The bulk modulus, volume per atom and Young's modulus of 9 crystals that contain lead were computed at the PET-OMat-S level with UPET 0.3.1. The table below gives the results.

| crystal | structure | bulk modulus (GPa) | volume per atom (Å³) | Young's modulus (GPa) |
|---|---|---|---|---|
| SiGePb2 | R3m | 43.12 | 32.29 | 61.9 |
| LiPbBO4 | I-4 | 70.57 | 12.17 | 87.5 |
| CdPb2S3 | Immm | 53.69 | 25.01 | 56.5 |
| Ge7Pb | Pmm2 | 49.60 | 26.15 | 78.1 |
| Si4GePbN8 | I-4 | 203.16 | 11.23 | 279.6 |
| Cs2CdPbBr2Cl4 | P4/mmm | 23.90 | 35.67 | 25.9 |
| Ge5SnPb4 | Imm2 | 38.32 | 32.71 | 54.6 |
| CaMnPb2 | I4/mmm | 32.57 | 27.30 | 22.5 |
| SiGePb | C2/m | 48.88 | 27.90 | 56.1 |

The volume per atom mostly fell as the bulk modulus rose across the table. SiGePb2 (bulk modulus 43.12 GPa, volume per atom 32.29 Å³) and CaMnPb2 (bulk modulus 32.57 GPa, volume per atom 27.30 Å³) did not fit: the crystal with the higher bulk modulus had the larger volume per atom. The largest volume per atom in the table belonged to Cs2CdPbBr2Cl4 (35.67 Å³), the smallest to Si4GePbN8 (11.23 Å³).